## Properties of films that contain indium: ionisation energy, electron affinity and band gap

Listed here are ionisation energy, electron affinity and band gap for 12 films that contain indium. The values were obtained from calculations with WC in SIESTA 5.4.2. The geometries used here were obtained from an earlier relaxation with r2SCAN.

```
crystal             crystal structure    film  ionisation energy (eV)  electron affinity (eV)  band gap (eV)
Sc4InN5(110)                   I4/mmm   6.8 Å                    3.63                   2.694            0.9
In5Sb2AsP2(11-20)                 R3m   4.4 Å                    5.07                   3.505            1.6
In2AsP(11-20)                     R3m   8.5 Å                    4.99                   3.816            1.2
ZnIn4P4S(11-20)                   R3m   8.2 Å                    5.25                   3.845            1.4
In3As2P(100)                     Imm2   8.5 Å                    4.99                   3.905            1.1
AlGaInAs3(010)                   Imm2   8.2 Å                    4.99                   3.917            1.1
Al3GaIn2As3P3(010)                 Cm  12.1 Å                    5.11                   3.966            1.1
In3SbAsP(010)                      Cm   6.6 Å                    4.84                   4.373            0.5
In5As4P(11-20)                    R3m   6.4 Å                    4.97                   4.429            0.5
AlIn2SbAs2(100)                  Imm2   6.4 Å                    4.83                   4.522            0.3
AlInO3(11-20)                     R3c   7.7 Å                    6.55                   4.763            1.8
GaInO3(11-20)                     R3c   5.3 Å                    6.71                   5.366            1.3
```

- Crystals with a higher ionisation energy mostly have a larger band gap as well.
- Not all crystals follow this pattern. For Al3GaIn2As3P3(010), the ionisation energy is 5.11 eV and thus higher than the 4.99 eV of In2AsP(11-20), while the band gap of Al3GaIn2As3P3(010) (1.1 eV) is smaller than that of In2AsP(11-20) (1.2 eV).
- A further exception is given by GaInO3(11-20) and In5Sb2AsP2(11-20): the ionisation energy of GaInO3(11-20) is higher (6.71 eV against 5.07 eV), yet its band gap is smaller (1.3 eV against 1.6 eV).
- Among the listed crystals, 8 contain arsenic. Their mean band gap is 0.9 eV, compared with 1.4 eV for the rest.